Table of defect formation energy, maximum gap near the Fermi level, outward shift of the neighbours and maximum shift of a host atom for point defects in crystals that contain platinum

We calculate the defect formation energy, maximum gap near the Fermi level, outward shift of the neighbours and maximum shift of a host atom of 7 point defects in crystals that contain platinum. We use PBEsol and run the calculations in GPAW. The table below shows the results.

| crystal | crystal structure | defect | defect formation energy (eV) | max. gap near the Fermi level (eV) | mean outward shift of neighbours (Å) | max. shift of a host atom (Å) |
|---|---|---|---|---|---|---|
| PtSnSeS3 | Ima2 | Se-on-S antisite (next to 2 Pt and 1 Sn), cell of 24 atoms | 0.118 | 0.332 | 0.02 | 0.045 |
| PtS | P4_2/mmc | Pt vacancy, +1.5% biaxial strain in the (001) plane, cell of 31 atoms | 2.279 | 0.468 | 0.01 | 0.138 |
| Ti4PdPt3Ge4 | P-43m | Pt vacancy, cell of 23 atoms | 3.152 | 0.500 | -0.14 | 0.212 |
| TiPtGe | I-4m2 | Ti-on-Ge antisite, +0.8% biaxial strain in the (001) plane, cell of 24 atoms | 2.119 | 0.504 | -0.08 | 0.075 |
| NiPtF6 | R-3 | Pt-on-Ni antisite, cell of 32 atoms | 3.551 | 0.667 | 0.06 | 0.131 |
| PtSeS | – | S-on-Se antisite, sheet, cell of 36 atoms | -0.143 | 1.502 | -0.01 | 0.039 |
| K2PtF6 | P-3m1 | K vacancy, cell of 26 atoms | 5.330 | 2.643 | 0.06 | 0.164 |

The defect formation energy and the maximum shift of a host atom tend to rise together. A higher defect formation energy usually goes with a larger maximum shift of a host atom. The Pt vacancy in PtS has a defect formation energy of 2.279 eV and a maximum shift of a host atom of 0.138 Å. The Pt-on-Ni antisite in NiPtF6 has a higher defect formation energy, 3.551 eV. Its maximum shift of a host atom, 0.131 Å, is nonetheless smaller. This pair goes against the trend.

The S-on-Se antisite in PtSeS shows the smallest maximum shift of a host atom, 0.039 Å. The Pt vacancy in Ti4PdPt3Ge4 shows the largest, 0.212 Å. The mean maximum shift of a host atom is 0.074 Å for the 3 crystals that contain sulfur and 0.145 Å for all others. Here the defects are neutral. We give their energies for atoms exchanged with the pure elements.